Calculated mean nearest-neighbour distance, density of states near the Fermi level and density for crystals of space group R-3m

The table below lists the mean nearest-neighbour distance, density of states near the Fermi level and density of 9 crystals of space group R-3m. All values were calculated with TPSS in VASP.

| crystal | mean nearest-neighbour distance (Å) | DOS within 0.2 eV of the Fermi level (states/eV per atom) | density (g/cm³) |
|---|---|---|---|
| AuPt | 2.83 | 0.6 | 19.966 |
| NiAu | 2.67 | 1.2 | 14.880 |
| AlPt | 2.64 | 0.3 | 12.371 |
| Hg2SeS | 2.81 | 0.5 | 9.353 |
| CaZrBi2 | 3.06 | 0.3 | 7.625 |
| RbIrS2 | 2.59 | 0.3 | 5.595 |
| CaZrSb2 | 3.00 | 0.2 | 5.529 |
| CaZrAs2 | 2.81 | 0.2 | 5.053 |
| CaZrP2 | 2.72 | 0.1 | 3.778 |

When the crystals were compared, those with a higher density mostly also had a higher density of states near the Fermi level. The trend was broken by AuPt and NiAu: although the density of AuPt (19.966 g/cm³) was higher than that of NiAu (14.880 g/cm³), its density of states near the Fermi level (0.6 states/eV per atom) was lower than that of NiAu (1.2 states/eV per atom). The highest density of states near the Fermi level in the table was found for NiAu, at 1.2 states/eV per atom, while the lowest density of states near the Fermi level was that of CaZrP2, at 0.1 states/eV per atom.